**Calculated volume per atom and transverse speed of sound for crystals that contain magnesium**

Listed are 17 crystals that contain magnesium with their volume per atom and transverse speed of sound, all calculated with PBE as implemented in VASP.

| crystal | structure | volume per atom (Å³) | transverse speed of sound (km/s) |
|---|---|---|---|
| Mg2CdHgTe3S | Pmm2 | 32.56 | 1.66 |
| Mg3Te2S | I-4m2 | 30.14 | 2.06 |
| MgCdSe2 | R3m | 28.35 | 1.89 |
| Mg3Zn2CdSe6 | P3m1 | 26.26 | 2.09 |
| MgZnCd2Se2S2 | Fmm2 | 25.52 | 2.08 |
| MgSn2Se2S | P-3m1 | 24.79 | 2.35 |
| Mg2SnSe3 | P-3m1 | 23.34 | 2.58 |
| Mg4ZnSe5 | C2/m | 20.58 | 2.96 |
| MgAgP | Pnma | 17.72 | 1.84 |
| MgZnCdO3 | Imm2 | 13.72 | 2.54 |
| Mg2In2O5 | P6_3/mmc | 13.39 | 2.98 |
| MgZnO2 | Cmmm | 12.83 | 3.02 |
| MgZn2O3 | P3m1 | 12.32 | 3.04 |
| Mg2SnO4 | Imma | 11.94 | 3.85 |
| MgGa4CdO8 | F-43m | 11.42 | 3.31 |
| MgCu2N2 | P-3m1 | 10.66 | 3.00 |
| MgSiO3 | R3c | 8.63 | 5.97 |

The transverse speeds of sound span 1.66 km/s (Mg2CdHgTe3S) to 5.97 km/s (MgSiO3). A larger volume per atom generally goes with a lower transverse speed of sound across these crystals. The tendency does not hold for Mg3Zn2CdSe6 and MgAgP. With a larger volume per atom (26.26 Å³ against 17.72 Å³), Mg3Zn2CdSe6 still has a higher transverse speed of sound (2.09 km/s against 1.84 km/s). The mean transverse speed of sound is 3.53 km/s for the 7 crystals that contain oxygen and 2.25 km/s for all others.